Computed band gaps, crystals of space group P3m1

The data set covers 9 crystals of space group P3m1. Their band gaps are computed values, from PBEsol calculations run in PySCF 2.15.1. Structures were taken as relaxed with PBE+D3(BJ) prior to the calculations reported here. The mean atomic mass is not a calculated result. It follows directly from the chemical formula.

| crystal | band gap (eV) | mean atomic mass (u) |
|---|---|---|
| Nb2Mo2Se3S5 | 0.00 | 64.6 |
| Hf2SeS3 | 0.00 | 88.7 |
| AgAuCl2 | 0.00 | 93.9 |
| AgAuI2 | 0.62 | 139.7 |
| AlBiO3 | 1.09 | 56.8 |
| WMoTeSe3 | 0.60 | 107.4 |
| YAlO3 | 2.73 | 32.8 |
| PtSeS | 0.00 | 102.0 |
| Mo2TeSe3 | 0.53 | 92.7 |

Splitting the table, the 3 crystals that contain sulfur average 0.00 eV in band gap, and the remainder 0.93 eV. Sorting by mean atomic mass does not bring the values of band gap into any recognisable order.

Band gaps calculated with PBEsol are usually smaller than measured ones.